## Crystals that contain nitrogen, reflectance at 589 nm and refractive index at 193 nm

For 6 crystals that contain nitrogen, the table gives the reflectance at 589 nm and refractive index at 193 nm as calculated with r2SCAN (shifted to the PBE0 gap) in VASP. Unlike the other columns, the mean atomic mass is fixed by the chemical formula.

| crystal | mean atomic mass (u) | reflectance at 589 nm (%) | refractive index at 193 nm |
|---|---|---|---|
| Al6As5N (P31m) | 45.88 | 23.60 | 2.48 |
| Al2AsN (Cm) | 35.72 | 21.29 | 2.67 |
| LuScC3N6 (Cm) | 30.91 | 13.39 | 2.66 |
| Al6AsN5 (P31m) | 25.57 | 14.53 | 2.98 |
| YScC3N6 (Cm) | 23.09 | 13.09 | 2.53 |
| AlN (wurtzite) | 20.49 | 10.46 | 2.39 |

The reflectance at 589 nm and the mean atomic mass tend to rise together. Al6AsN5 and LuScC3N6 run against this tendency. Al6AsN5 has the higher reflectance at 589 nm, 14.53 % against 13.39 %, but its mean atomic mass, 25.57 u, is lower than the 30.91 u of LuScC3N6.

The reflectance at 589 nm ranges from 10.46 % for AlN to 23.60 % for Al6As5N. The 3 crystals that contain arsenic have a mean reflectance at 589 nm of 19.81 %. The others have a mean of 12.31 %.